We calculated formation energy and volume per atom for 12 crystals of space group I-43d with PBE in VASP 6.6.1, and the results are collected in the table below. Mean atomic mass is listed for reference only. It comes from the formula, not from the calculations.

```
crystal    mean atomic mass (u)  formation energy (eV/atom)  volume per atom (Å³)
La3Co3Sb4                 108.1                      -0.647                 23.39
Nd3Co3Bi4                 144.5                      -0.367                 24.20
Nd3Ni3Bi4                 144.5                      -0.587                 24.01
Si3Bi4O12                  58.5                      -2.036                 14.92
Er3Co3Bi4                 151.4                      -0.324                 22.63
Tm3Co3Bi4                 152.0                      -0.313                 22.53
Ho3Ni3Sb4                 115.8                      -0.794                 21.12
Lu3Co3Sb4                 118.9                      -0.577                 20.64
Tm3Ni3Pb4                 151.2                      -0.300                 22.27
Zr3Ni3Sb4                  93.7                      -0.661                 18.99
Tb3Ni3As4                  95.3                      -0.911                 18.57
Y3Co3As4                   74.3                      -0.751                 18.47
```

Tm3Ni3Pb4 comes out on top for formation energy with -0.300 eV/atom, while Si3Bi4O12 sits at the bottom with -2.036 eV/atom. In most cases a higher formation energy goes along with a higher mean atomic mass. The trend breaks for Zr3Ni3Sb4 and Ho3Ni3Sb4. With -0.661 eV/atom against -0.794 eV/atom, the formation energy of Zr3Ni3Sb4 is higher, while its mean atomic mass of 93.7 u is lower than the 115.8 u of Ho3Ni3Sb4.